### A table of Debye temperature, lattice parameter a and shear modulus for crystals with the zinc-blende structure

Here we look at 16 crystals with the zinc-blende structure. Their Debye temperature, lattice parameter a and shear modulus, as listed below, are results of calculations with PET-OMat-S, performed in UPET.

| crystal | elastic Debye temperature (K) | a (Å) | shear modulus (GPa) |
|---|---|---|---|
| YSb | 74 | 6.96 | 2 |
| MgTe | 158 | 6.51 | 9 |
| CuSe | 153 | 5.49 | 9 |
| CuI | 161 | 6.06 | 12 |
| InSb | 175 | 6.63 | 16 |
| GaBi | 169 | 6.47 | 19 |
| AlSb | 279 | 6.23 | 28 |
| GaSb | 254 | 6.22 | 30 |
| CoN | 363 | 4.25 | 33 |
| ZnS | 353 | 5.45 | 34 |
| ZnO | 398 | 4.63 | 41 |
| ScN | 523 | 4.90 | 49 |
| TiC | 520 | 4.74 | 50 |
| TaC | 314 | 4.84 | 58 |
| AlN | 939 | 4.40 | 125 |
| GeC | 706 | 4.60 | 142 |

Among these crystals, the shear modulus is highest for GeC and lowest for YSb, with values of 142 GPa and 2 GPa respectively. The table suggests a connection between shear modulus and Debye temperature. Crystals with a higher shear modulus usually show a higher Debye temperature as well. The tendency does not hold for every pair. Compare TaC and ZnO: TaC has the higher shear modulus (58 GPa against 41 GPa), while its Debye temperature is lower (314 K against 398 K).